**Films with (001) faces: work function and density of states near the Fermi level**

Values of work function and density of states near the Fermi level are given for 9 films with (001) faces. All were calculated with PBEsol in SIESTA. The calculations used structures previously relaxed with PBE.

```json
[
  {"crystal": "Pd(001)", "crystal structure": "fcc", "film": "17.7 Å", "work function (eV)": 5.15, "DOS within 0.2 eV of the Fermi level (states/eV per atom)": 2.232},
  {"crystal": "WP(001)", "crystal structure": "Pnma", "film": "12.5 Å", "work function (eV)": 4.88, "DOS within 0.2 eV of the Fermi level (states/eV per atom)": 0.533},
  {"crystal": "ScBN2(001)", "crystal structure": "C2/m", "film": "4.9 Å", "work function (eV)": 4.67, "DOS within 0.2 eV of the Fermi level (states/eV per atom)": 0.148},
  {"crystal": "Ni3Pd2(001)", "crystal structure": "C2/m", "film": "16.4 Å", "work function (eV)": 4.63, "DOS within 0.2 eV of the Fermi level (states/eV per atom)": 1.671},
  {"crystal": "MnGe(001)", "crystal structure": "P2_13", "film": "4.8 Å", "work function (eV)": 4.59, "DOS within 0.2 eV of the Fermi level (states/eV per atom)": 0.704},
  {"crystal": "PtBiTe(001)", "crystal structure": "P2_13", "film": "13.5 Å", "work function (eV)": 4.32, "DOS within 0.2 eV of the Fermi level (states/eV per atom)": 0.410},
  {"crystal": "TaNb2C3(001)", "crystal structure": "Immm", "film": "9.5 Å", "work function (eV)": 3.75, "DOS within 0.2 eV of the Fermi level (states/eV per atom)": 0.379},
  {"crystal": "ZrTi2N3(001)", "crystal structure": "Immm", "film": "4.6 Å", "work function (eV)": 3.37, "DOS within 0.2 eV of the Fermi level (states/eV per atom)": 0.530},
  {"crystal": "TiCu(001)", "crystal structure": "–", "film": "12 Å, Ti at the surface", "work function (eV)": 3.29, "DOS within 0.2 eV of the Fermi level (states/eV per atom)": 1.166}
]
```

In this set, the density of states near the Fermi level shows no clear dependence on the work function.